For 12 tellurium-doped crystals, the table gives the substitution energy, distance to the site's neighbours and change in volume per atom as calculated with PBE+D3(BJ) in VASP 6.6.1.

| crystal | crystal structure | defect | substitution energy (eV) | mean distance to neighbours (Å) | change in volume (%) |
|---|---|---|---|---|---|
| CdHgI2Br2 | P-4m2 | Te-doped, cell of 24 atoms | 1.93 | 2.7750 | -0.678 |
| SiPCl | Cc | Te-doped, cell of 30 atoms | 1.54 | 2.4904 | -1.427 |
| MoSeS | P-6m2 | Te-doped, cell of 24 atoms | 1.11 | 2.7021 | 2.921 |
| NbMoSeS3 | P3m1 | Te-doped, cell of 24 atoms | 0.99 | 2.7038 | 2.513 |
| Al8Se7S | P3m1 | Te-doped, cell of 64 atoms | 0.95 | 2.6202 | 0.815 |
| NbMoSe4 | P-6m2 | Te-doped, cell of 24 atoms | 0.78 | 2.7692 | 1.552 |
| Ga4Se3S | P3m1 | Te-doped, cell of 32 atoms | 0.71 | 2.6163 | 1.644 |
| Nb2Mo2Se7S | P3m1 | Te-doped, cell of 36 atoms | 0.59 | 2.7127 | 0.880 |
| GaIn3Se4 | P3m1 | Te-doped, cell of 32 atoms | 0.57 | 2.8024 | 1.429 |
| HfSn3Se8 | P2/m | Te-doped, cell of 24 atoms | 0.47 | 2.9085 | 1.354 |
| BiSbSe2I2 | Pmn2_1 | Te-doped, cell of 24 atoms | 0.36 | 2.9484 | 1.541 |
| BiSe | P-3m1 | Te-doped, cell of 36 atoms | 0.32 | 3.0566 | 0.939 |

The distance to the site's neighbours ranges from 2.4904 Å for Te-doped SiPCl to 3.0566 Å for Te-doped BiSe. Crystals with a higher substitution energy tend to have a smaller distance to the site's neighbours, although the trend is not strict. Compared with Te-doped Ga4Se3S, Te-doped CdHgI2Br2 has a higher substitution energy (1.93 eV against 0.71 eV) but a larger distance to the site's neighbours (2.7750 Å against 2.6163 Å), contrary to the trend. The mean distance to the site's neighbours is 2.6710 Å among the 5 crystals that contain sulfur and 2.8215 Å among the others. We treat the defects as neutral and take the pure elements as the reservoirs for exchanged atoms.